# Table of mean nearest-neighbour distance and surface energy for films that contain nickel

Here we report calculated mean nearest-neighbour distance and surface energy for 8 films that contain nickel. All values come from PET-OMat-S calculations run in UPET.

\begin{tabular}{lrrrr}
\hline
crystal & crystal structure & film & mean nearest-neighbour distance (Å) & surface energy (J/m²) \\
\hline
InNi(10-10) & P6/mmm & 16.5 Å & 2.6046 & 1.03 \\
NiPdSiGe(010) & Pmc2\_1 & 12.1 Å & 2.3773 & 1.29 \\
CoNiSi4(100) & P4/nmm & 5.6 Å & 2.3100 & 1.51 \\
Fe2NiPt(010) & C2/m & 8.0 Å & 2.4817 & 2.15 \\
Ni6Pt(11-20) & R-3m & 3.8 Å & 2.3864 & 2.22 \\
MnFeNi2(110) & P4mm & 5.2 Å & 2.4450 & 2.35 \\
Fe2Ni(110) & I4/mmm & 6.9 Å & 2.4601 & 2.48 \\
TiNi4Mo(110) & C2/m & 5.0 Å & 2.4170 & 2.52 \\
\hline
\end{tabular}

The mean nearest-neighbour distance ranges from 2.3100 Å for CoNiSi4(100) to 2.6046 Å for InNi(10-10). The surface energy and the mean nearest-neighbour distance do not appear to be related in any systematic way here.